Work function and density of states near the Fermi level for a set of films with (110) faces

I calculated work function and density of states near the Fermi level for 6 films with (110) faces with PBE+D2, using Quantum ESPRESSO 7.5. The results are collected in the table below. Before these calculations, I had relaxed the crystal structures with PBEsol.

```
crystal       crystal structure    film  work function (eV)  DOS within 0.2 eV of the Fermi level (states/eV per atom)
ScN(110)              rock salt  11.1 Å                3.14                                                       0.06
LiAg2Sn(110)            Heusler   6.9 Å                4.17                                                       0.40
MoSiGe(110)                I4mm   9.2 Å                4.23                                                       0.55
Al4Ni(110)                 I4/m  17.3 Å                4.36                                                       0.48
CrN(110)              rock salt   4.3 Å                4.55                                                       0.71
FeCo(110)             CsCl type   9.9 Å                4.92                                                       0.61
```

Crystals with a higher density of states near the Fermi level mostly have a larger work function as well. This does not hold for MoSiGe(110) and Al4Ni(110). Although MoSiGe(110) has the higher density of states near the Fermi level (0.55 states/eV per atom against 0.48 states/eV per atom), its work function of 4.23 eV is smaller than that of Al4Ni(110), 4.36 eV. Of all the crystals, CrN(110) has the highest density of states near the Fermi level, at 0.71 states/eV per atom, and ScN(110) has the lowest, at 0.06 states/eV per atom.